### Computed band gaps for crystals that contain bromine

The table that follows gathers 7 crystals that contain bromine together with their band gaps. The values are not measured but calculated, with rev-vdW-DF2 as implemented in Quantum ESPRESSO. Before these calculations, I relaxed the structures with a different method, PBEsol. The mean atomic mass in the table is not a result of the calculations. It follows directly from the chemical formula.

| crystal | structure | band gap (eV) | mean atomic mass (u) |
|---|---|---|---|
| Cs2SnBr3Cl3 | Fmm2 | 1.55 | 81.18 |
| Cs2InSbBr6 | Fm-3m | 0.00 | 98.18 |
| Cs2SnBr6 | Fm-3m | 1.19 | 95.99 |
| Cs2InAuBr6 | Fm-3m | 0.00 | 105.70 |
| Cs2ScInBr6 | Fm-3m | 2.10 | 90.50 |
| Cs2InBiBr6 | Fm-3m | 0.44 | 106.90 |
| KBrO3 | P2_1/m | 4.24 | 33.40 |

If I take only the 4 crystals that contain indium, the mean band gap comes to 0.64 eV. The remaining crystals give a mean of 2.33 eV. By and large, mean atomic mass and band gap run against each other in this table. Consider Cs2InBiBr6 and Cs2InSbBr6. The mean atomic mass is 106.90 u for Cs2InBiBr6 and 98.18 u for Cs2InSbBr6, so Cs2InBiBr6 has the higher mean atomic mass. Its band gap, however, is larger: 0.44 eV, as against 0.00 eV.